**Calculated bulk modulus and band gap of crystals of three elements**

Table entries give the bulk modulus and band gap for 6 crystals of three elements. These values come from PBE+D3 calculations carried out in VASP. The mean atomic mass is determined by the formula and does not depend on the calculations.

\begin{tabular}{lrrrr}
\hline
crystal & structure & mean atomic mass (u) & bulk modulus (GPa) & band gap (eV) \\
\hline
ZnGeN2 & R-3m & 41.5 & 198.7 & 0.8 \\
ZnSiN2 & R-3m & 30.4 & 240.6 & 2.3 \\
LaHS & P4/nmm & 57.3 & 75.6 & 0.0 \\
GaInSb2 & P-4m2 & 107.0 & 44.5 & 0.0 \\
GaInAs2 & P-4m2 & 83.6 & 57.4 & 0.0 \\
Cd2TeS & P-4m2 & 96.1 & 47.7 & 0.5 \\
\hline
\end{tabular}

A larger band gap usually goes together with a lower mean atomic mass in this table. The tendency does not hold for Cd2TeS and LaHS. Of the two, Cd2TeS has the larger band gap, at 0.5 eV compared with 0.0 eV. Its mean atomic mass, however, is higher: 96.1 u compared with 57.3 u.